Using rVV10 in the unnamed code, we calculated the volume per atom, density and density of states near the Fermi level of 12 crystals that contain tantalum, and the results are collected in the table below. The mean atomic mass needs no calculation of this kind, as it follows from the formula alone.

| crystal | volume per atom (Å³) | density (g/cm³) | mean atomic mass (u) | DOS within 0.2 eV of the Fermi level (states/eV per atom) |
|---|---|---|---|---|
| TaWTe4 (P-6m2) | 27.44 | 8.83 | 145.86 | 0.541 |
| ZrTaTe4 (P2/m) | 29.55 | 7.33 | 130.43 | 0.568 |
| TaSnPbC (R3m) | 23.50 | 9.17 | 129.72 | 0.484 |
| TaPtSe4 (P2/m) | 23.48 | 8.15 | 115.32 | 0.572 |
| TaMoTe3S (P3m1) | 25.12 | 7.62 | 115.29 | 0.678 |
| TaNiTe2Se2 (P-6m2) | 23.48 | 7.69 | 108.80 | 0.577 |
| TaPtSi2 (Pmn2_1) | 15.25 | 11.77 | 108.05 | 0.532 |
| TaCrTe2Se2 (P-6m2) | 24.67 | 7.25 | 107.68 | 0.752 |
| TaWCN (Pmm2) | 11.00 | 14.74 | 97.70 | 0.122 |
| TaC (P3m1) | 12.78 | 12.54 | 96.48 | 0.684 |
| Zr2TaS6 (C2/m) | 21.90 | 4.68 | 61.75 | 0.361 |
| TaSi2C3 (P3m1) | 11.29 | 6.69 | 45.53 | 0.346 |

The volume per atom spans the range from 11.00 Å³ for TaWCN to 29.55 Å³ for ZrTaTe4. The mean atomic mass and the volume per atom move together for most of these crystals, a higher mean atomic mass generally coming with a larger volume per atom. The trend is not without exceptions. The mean atomic mass of TaPtSe4 is higher than that of TaCrTe2Se2, 115.32 u compared with 107.68 u, but the volume per atom of TaPtSe4 is smaller: 23.48 Å³ against 24.67 Å³. A similar mean atomic mass need not mean a similar volume per atom. TaPtSi2 and TaCrTe2Se2 are all but level on mean atomic mass, at 108.05 u and 107.68 u, but their volume per atom comes to 15.25 Å³ and 24.67 Å³ respectively.